The unnamed code was used to calculate band gap and volume per atom at the PBE level for 8 crystals of space group F-43m that contain oxygen, and the table reports the values obtained. The mean atomic mass follows from the chemical formula and is therefore not an output of the calculations.

```
crystal     mean atomic mass (u)  band gap (eV)  volume per atom (Å³)
Hg2O                      139.06           0.25                  21.0
La4HfO                    125.02           0.00                  37.4
La4ZrO                    110.48           0.00                  37.7
Zn5BiO                     78.84           0.00                  19.1
HfO2                       70.16           2.29                  10.7
KBaLaWO6                   59.52           2.56                  16.2
BaSrInSbO6                 55.75           0.82                  14.4
MgZnO4                     25.61           0.00                  17.2
```

Volume per atom and band gap tend to move in opposite directions in this table. Hg2O and MgZnO4 deviate from this tendency. Hg2O has the larger volume per atom of the two (21.0 Å³ against 17.2 Å³), yet its band gap is larger than that of MgZnO4 (0.25 eV against 0.00 eV).